## Crystals that contain indium, calculated densities of states near the Fermi level

In the table below, 11 crystals that contain indium are listed together with their densities of states near the Fermi level, which were calculated with PBE using CP2K. The structures used here were obtained beforehand by relaxation with PBEsol. The mean atomic mass is included for reference. It is obtained from the formula, not from the calculations.

```
crystal	mean atomic mass (u)	DOS within 0.2 eV of the Fermi level (states/eV per atom)
In4Ni3Au (P3m1)	104.0	0.673
InNiCuSn (F-43m)	88.9	0.507
In2Ni3Bi2 (C2/m)	117.7	0.500
Sc2InC (P6_3/mmc)	54.2	0.495
In2Au3Pd2Sb3 (P2/m)	139.9	0.407
InAuSn2 (P4/mmm)	137.3	0.384
Hf4In2CN (P-3m1)	121.2	0.348
BaIn4 (I4/mmm)	119.3	0.266
In2AgAu3 (C2/m)	154.7	0.249
Ga2InAsN2 (Imm2)	59.5	0.153
AlIn2Sb2P5 (Cm)	65.5	0.127
```

The lowest density of states near the Fermi level is obtained for AlIn2Sb2P5, with 0.127 states/eV per atom, and the highest for In4Ni3Au, with 0.673 states/eV per atom. The values of the density of states near the Fermi level and of the mean atomic mass show no evident relation to each other in this table. In2Ni3Bi2 and Sc2InC have nearly the same density of states near the Fermi level (0.500 states/eV per atom and 0.495 states/eV per atom), but clearly different values of the mean atomic mass (117.7 u and 54.2 u). The 3 crystals that contain nickel have a mean density of states near the Fermi level of 0.560 states/eV per atom, the others one of 0.304 states/eV per atom.